### Computed mean nearest-neighbour distance, effective hole mass and effective electron mass of selected single layers

Listed below are the calculated mean nearest-neighbour distance, effective hole mass and effective electron mass of 12 single layers. The calculations were done with r2SCAN in GPAW.

| crystal | mean nearest-neighbour distance (Å) | hole mass (mₑ) | electron mass (mₑ) |
|---|---|---|---|
| PtSnSe2S2 | 2.474 | 0.42 | 0.5 |
| PtSnSe3S | 2.498 | 0.43 | 0.5 |
| TiSn2Se3S3 | 2.530 | 0.23 | 0.4 |
| In4SeS3 | 2.542 | 4.04 | 0.2 |
| SnS | 2.546 | 0.90 | 0.3 |
| ZrS2 | 2.568 | 0.28 | 0.5 |
| WTeSe | 2.604 | 0.49 | 0.3 |
| InSe | 2.647 | 4.05 | 0.2 |
| ZnSnTe2 | 2.713 | 0.20 | 0.3 |
| ScSbSe3 | 2.727 | 0.42 | 0.3 |
| Sb2TeSe2 | 2.878 | 0.66 | 0.1 |
| Sc2Te3 | 2.881 | 0.20 | 0.5 |

Looking down the table, one sees that the effective hole mass mostly runs opposite to the effective electron mass: crystals with a larger effective electron mass usually have a smaller effective hole mass. PtSnSe3S is an exception to this trend: its effective electron mass is larger than that of ZnSnTe2 (0.5 mₑ against 0.3 mₑ), yet its effective hole mass is larger (0.43 mₑ against 0.20 mₑ). Here, too, the tendency does not hold for PtSnSe2S2 compared with TiSn2Se3S3. With 0.5 mₑ, PtSnSe2S2 has the larger effective electron mass of the two (against 0.4 mₑ for TiSn2Se3S3), but its effective hole mass, 0.42 mₑ, is larger than that of TiSn2Se3S3, 0.23 mₑ.